This table holds calculated density, degree of spin polarisation near the Fermi level and volume per atom of 7 crystals of space group C2/m. Method: PBEsol, program: unnamed code.

| crystal | density (g/cm³) | degree of spin polarisation (%) | volume per atom (Å³) |
|---|---|---|---|
| Hf2NbVN4 | 11.0 | 3.19 | 10.51 |
| Mn3As2 | 7.9 | 12.94 | 13.30 |
| Co4Ru | 10.2 | 22.76 | 10.92 |
| Cr2CoSe4 | 6.6 | 32.74 | 17.19 |
| Hf3CrN4 | 12.5 | 53.10 | 10.73 |
| Fe2Co4Ni | 9.0 | 62.27 | 10.66 |
| NiPd | 10.9 | 76.65 | 12.61 |

Volume per atom ranges from 10.51 Å³ for Hf2NbVN4 to 17.19 Å³ for Cr2CoSe4. Where the volume per atom is larger, the density is usually lower. Compare NiPd and Fe2Co4Ni: the volume per atom is larger for NiPd (12.61 Å³, against 10.66 Å³), but the density is higher (10.9 g/cm³, against 9.0 g/cm³). NiPd is denser than Fe2Co4Ni because its atoms are heavier on average (82.56 u against 58.02 u). This more than offsets its larger volume per atom. Hf3CrN4 and Fe2Co4Ni match in volume per atom (10.73 Å³ against 10.66 Å³) but not in density (12.5 g/cm³ against 9.0 g/cm³).